Calculations with PET-MAD-S 1.6, performed in UPET, provide the bulk modulus, mean nearest-neighbour distance and density of the 6 crystals that contain nitrogen tabulated below. Unlike the other columns, the mean atomic mass is derived from the formula alone and not from the calculations.

\begin{tabular}{lrrrrr}
\hline
crystal & structure & bulk modulus (GPa) & mean nearest-neighbour distance (Å) & density (g/cm³) & mean atomic mass (u) \\
\hline
TaNbVN3 & P-6 & 263 & 2.06 & 9.4 & 61.14 \\
GeSn5N8 & I-4 & 113 & 1.97 & 6.4 & 55.59 \\
Ga2In4As4PN & C222 & 69 & 2.37 & 5.5 & 78.62 \\
Ti4CN3 & Pmmm & 252 & 2.12 & 5.2 & 30.69 \\
YN & zinc blende & 113 & 2.28 & 4.7 & 51.46 \\
Al3P2N & P3m1 & 97 & 2.13 & 2.6 & 26.15 \\
\hline
\end{tabular}

The crystals TaNbVN3 and Ga2In4As4PN mark the two ends of the range in bulk modulus, with 263 GPa and 69 GPa, respectively. Ordering the crystals by mean nearest-neighbour distance shows that the bulk modulus mostly runs the other way. Those with a larger mean nearest-neighbour distance usually have a lower bulk modulus. The trend does not hold for all pairs. The mean nearest-neighbour distance of Ti4CN3 is larger than that of GeSn5N8 (2.12 Å against 1.97 Å), but its bulk modulus is higher (252 GPa against 113 GPa). With a mean nearest-neighbour distance of 2.12 Å, Ti4CN3 is nearly matched by Al3P2N (2.13 Å) in this respect, yet the bulk modulus differs markedly, being 252 GPa for Ti4CN3 and 97 GPa for Al3P2N.